### Crystals of space group F-43m: density, lattice parameter a and band gap

All the values in the table below come from calculations, not measurements: BLYP in VASP was used to work out the density, lattice parameter a and band gap of 6 crystals of space group F-43m.

```
crystal    density (g/cm³)   a (Å)  band gap (eV)
TiSiO4                 1.8  7.9969          3.831
ZrSiO4                 2.1  8.3415          4.873
HfSiO4                 3.2  8.2904          4.762
BaSrMgWO6              6.4  8.1882          2.752
ZnFeCoSi               6.8  5.8943          0.000
SnSiO4                 2.5  8.2247          2.571
```

In most cases, a crystal whose lattice parameter a is larger also has a larger band gap. Compared with TiSiO4, SnSiO4 has the larger lattice parameter a (8.2247 Å against 7.9969 Å), yet its band gap of 2.571 eV is smaller than the 3.831 eV of TiSiO4.

The lattice parameter a of HfSiO4 is 8.2904 Å, very close to the 8.2247 Å of SnSiO4. Their band gap, on the other hand, is quite different, at 4.762 eV and 2.571 eV. The lattice parameter a ranges from 5.8943 Å for ZnFeCoSi up to 8.3415 Å for ZrSiO4.